The table below lists the mean nearest-neighbour distance, density of states near the Fermi level and work function of 8 films with (001) faces, calculated with r2SCAN in VASP.

```
crystal     crystal structure                     film  mean nearest-neighbour distance (Å)  DOS within 0.2 eV of the Fermi level (states/eV per atom)  work function (eV)
La(001)                   fcc                    5.1 Å                                 3.63                                                        2.4               2.626
CaAg(001)                Cmcm                    4.6 Å                                 2.92                                                        0.4               3.085
YSe(001)            rock salt                   14.2 Å                                 2.84                                                        0.4               2.765
Pt2Mo(001)                  –  12 Å, Pt at the surface                                 2.72                                                        0.8               5.524
Rh(001)                   fcc                    9.4 Å                                 2.64                                                        1.5               5.106
ZrC(001)            rock salt                   11.7 Å                                 2.31                                                        0.1               4.065
CuS2(001)                Pa-3                    8.6 Å                                 2.15                                                        0.6               5.285
PdF2(001)              rutile                    8.7 Å                                 2.00                                                        0.7               5.394
```

Where the work function is larger, the mean nearest-neighbour distance is usually smaller. The trend has exceptions. Pt2Mo(001) has a larger work function than ZrC(001) (5.524 eV against 4.065 eV), yet its mean nearest-neighbour distance, 2.72 Å, is larger than that of ZrC(001), 2.31 Å. Of all the crystals in the table, La(001) has the largest mean nearest-neighbour distance (3.63 Å) and PdF2(001) has the smallest mean nearest-neighbour distance (2.00 Å).